**Comparing volume per atom and density of states near the Fermi level across crystals of space group P4/mmm**

This table lists the volume per atom and density of states near the Fermi level of 10 crystals of space group P4/mmm. The values were calculated with rMS-RPBEl in VASP 6.6.1. The mean atomic mass is not a calculated result. It follows directly from the chemical formula.

| crystal | mean atomic mass (u) | volume per atom (Å³) | DOS within 0.2 eV of the Fermi level (states/eV per atom) |
|---|---|---|---|
| In4NiAg | 104 | 21.71 | 0.363 |
| TaMo2 | 124 | 16.22 | 0.460 |
| WMo2 | 125 | 15.67 | 0.513 |
| SrCuO2 | 46 | 13.75 | 0.179 |
| FeNiPt2 | 126 | 13.36 | 0.659 |
| TaRuPb2O6 | 79 | 13.16 | 0.228 |
| TaFePb2O6 | 75 | 13.12 | 0.134 |
| Al4Ni3Ag | 49 | 12.94 | 0.335 |
| Al4Ni3Ru | 48 | 12.31 | 0.364 |
| CaCuO2 | 34 | 12.22 | 0.176 |

When the volume per atom is larger, the mean atomic mass is usually higher too. The trend does not hold for In4NiAg and FeNiPt2. In4NiAg has a volume per atom of 21.71 Å³, while FeNiPt2 has 13.36 Å³. However, In4NiAg has a mean atomic mass of 104 u, which is lower than the 126 u of FeNiPt2. In4NiAg has a volume per atom of 21.71 Å³. This is the largest volume per atom in the table. CaCuO2 has the smallest volume per atom, at 12.22 Å³. FeNiPt2 and TaFePb2O6 have nearly the same volume per atom, 13.36 Å³ and 13.12 Å³. Their mean atomic mass, however, is clearly different: 126 u against 75 u.